### Crystals of three elements: elastic constant C33, minimum optical phonon frequency and elastic constant C11

Listed below are 8 crystals of three elements together with their elastic constant C33, minimum optical phonon frequency and elastic constant C11, as calculated in UPET at the PET-OMAD-S level.

```
crystal    structure  C33 (GPa)  min. optical phonon at Γ (cm⁻¹)  C11 (GPa)
Rb2PtCl4      P4/mmm       21.9                             62.8         23
WPbO4         I4_1/a       88.8                             49.0        106
AlGa4As5         R3m      129.2                             41.0        121
Hf3Cu4As2      P-62m      191.4                             82.3        201
AlCu2Ag          R3m      231.2                             53.1        210
LaSc2N3        P-3m1      328.3                             48.7        227
TaNbB2        P4/mmm      525.1                            178.7        445
TaNbC2           P-6      586.9                            109.7        398
```

As a general trend, a crystal with a higher elastic constant C33 tends to have a higher elastic constant C11 too. One case running against this is TaNbC2, whose elastic constant C33 (586.9 GPa) exceeds that of TaNbB2 (525.1 GPa) while its elastic constant C11 (398 GPa) is lower than that of TaNbB2 (445 GPa).